My calculations with PBEsol in ABINIT gave the formation energy and volume per atom of the 16 crystals that contain copper shown in the table. I did not calculate the mean atomic mass, since it can be worked out from the chemical formula alone.

```
crystal         structure  mean atomic mass (u)  formation energy (eV/atom)  volume per atom (Å³)
K2CuBiI6            Fm-3m                   111                     -0.9129                  39.3
InCuSe2             P-4m2                    84                     -0.3999                  24.1
Cu2AgSbSe4          I-42m                    84                     -0.1199                  23.6
Mg4Cu4SnSb3         P-43m                    70                     -0.2696                  19.4
MgCuSn       half-Heusler                    69                     -0.2006                  19.4
Ga2Cu              P4/mmm                    68                      0.0106                  16.1
CuInS2              P-4m2                    61                     -0.5128                  20.8
ScCuGe              P-62m                    60                     -0.7189                  15.7
Li2CuSb          P6_3/mmc                    50                     -0.4143                  17.6
GaCuS2           P6_3/mmc                    49                     -0.3892                  19.0
TiAlCu       half-Heusler                    46                     -0.2072                  15.8
Al2CoCu           Heusler                    44                     -0.3876                  12.0
ScAlCu2O4            P2/m                    33                     -2.2211                  11.2
Li2VCuS4            P-42m                    32                     -0.9404                  23.0
AlCuNF               P3m1                    31                     -1.3118                  11.7
MgCuO2              P-6m2                    30                     -1.6033                  10.8
```

As far as I can see, the volume per atom tends to be larger where the mean atomic mass is higher, with some exceptions. For Ga2Cu and Li2VCuS4, the relation is reversed. The mean atomic mass of Ga2Cu is higher (68 u against 32 u), but its volume per atom is smaller (16.1 Å³ against 23.0 Å³).